**Values of bulk moduli in a set of crystals of space group Fm-3m**

The table lists the bulk moduli of 11 crystals of space group Fm-3m, calculated with LDA in the unnamed code. Unlike the calculated columns, the mean atomic mass comes from the formula.

```
crystal	mean atomic mass (u)	bulk modulus (GPa)
Re	186	403
Ta	181	211
Hf	178	116
GeTe	100	60
Y	89	46
CdS	72	93
Zn	65	100
ZrS	62	157
SeS	56	94
K2PtCl6	54	25
Mg	24	39
```

Re has the highest bulk modulus (403 GPa) and K2PtCl6 the lowest bulk modulus (25 GPa). The mean atomic mass is usually higher where the bulk modulus is higher. Compared with GeTe, ZrS has a higher bulk modulus (157 GPa versus 60 GPa) and yet a lower mean atomic mass (62 u versus 100 u).